### Crystals of space group Pmmm: formation energy and shear modulus

Below are SevenNet-0 results for 7 crystals of space group Pmmm. The calculations were run in SevenNet 0.13.0 and give the formation energy and shear modulus of each crystal.

```
crystal	formation energy (eV/atom)	shear modulus (GPa)
NiCu7Ag2Pt2	-0.0116	41.27
Fe3Co3Pb2C2	0.2515	47.37
MnNi5CuPt	-0.0212	50.78
Fe2Co3Ni3	-0.0245	52.83
MnFeCoNi5	-0.0278	57.84
MnFeCoPt	-0.0803	63.70
MgScB4	-0.5392	80.63
```

The formation energy of Fe3Co3Pb2C2 is the highest in this set, at 0.2515 eV/atom. At the other end, MgScB4 has a formation energy of -0.5392 eV/atom. There is an inverse tendency between formation energy and shear modulus. Crystals with a higher formation energy mostly show a lower shear modulus. The trend does not hold for Fe3Co3Pb2C2 and NiCu7Ag2Pt2. Fe3Co3Pb2C2 has a higher formation energy than NiCu7Ag2Pt2 (0.2515 eV/atom and -0.0116 eV/atom). Its shear modulus of 47.37 GPa is still higher than the 41.27 GPa of NiCu7Ag2Pt2. Of the crystals listed, 4 contain iron. These have a mean formation energy of 0.0297 eV/atom, compared with -0.1907 eV/atom for the remainder.